Films with (100) faces: work function, surface energy and density of states near the Fermi level

Below are work function, surface energy and density of states near the Fermi level for 17 films with (100) faces, as obtained from calculations with PBE in VASP.

```
crystal        crystal structure    film  work function (eV)  surface energy (J/m²)  DOS within 0.2 eV of the Fermi level (states/eV per atom)
Ti4CS(100)                 I-4m2   6.7 Å               3.496                  1.115                                                       0.83
NbWO4(100)                  Cmmm  10.6 Å               4.516                  1.407                                                       0.48
Si3GeC2(100)               I-4m2   6.6 Å               4.405                  1.182                                                       0.20
AgAu5(100)                  C2/m  14.3 Å               5.107                  0.661                                                       0.29
Ni3Pt(100)                  C2/m   4.2 Å               5.205                  1.770                                                       1.85
NiPdB(100)                Pmn2_1   7.7 Å               4.968                  2.021                                                       0.52
TiMo5(100)                  P2/m  11.0 Å               3.817                  3.145                                                       0.93
LaAl3Cu(100)                I4mm   4.3 Å               3.981                  1.250                                                       0.66
BaNi2As2(100)             I4/mmm   4.2 Å               4.423                  0.607                                                       0.62
CoNi3Pt2(100)               C2/m  12.8 Å               5.162                  1.344                                                       1.39
TiAl2(100)                  Cmmm   7.9 Å               4.214                  1.743                                                       0.78
FeNi(100)                 P4/nmm   7.5 Å               4.206                  2.352                                                       1.10
Fe2CoNi(100)               I-4m2   5.3 Å               4.485                  2.345                                                       1.14
Ni3Pd2(100)                 C2/m   7.4 Å               4.878                  1.821                                                       1.69
Ti2SiGe3(100)                 C2   8.7 Å               4.215                  1.366                                                       0.56
PtMo(100)                   Pmma  11.3 Å               5.056                  2.270                                                       0.97
Sr4PdPb(100)              Pmn2_1  10.7 Å               2.587                  0.418                                                       0.66
```

The work function ranges from 2.587 eV for Sr4PdPb(100) to 5.205 eV for Ni3Pt(100). Density of states near the Fermi level and work function show no consistent connection in these data. Averaged over the 3 entries that contain platinum, the work function is 5.141 eV, compared with 4.236 eV for the rest.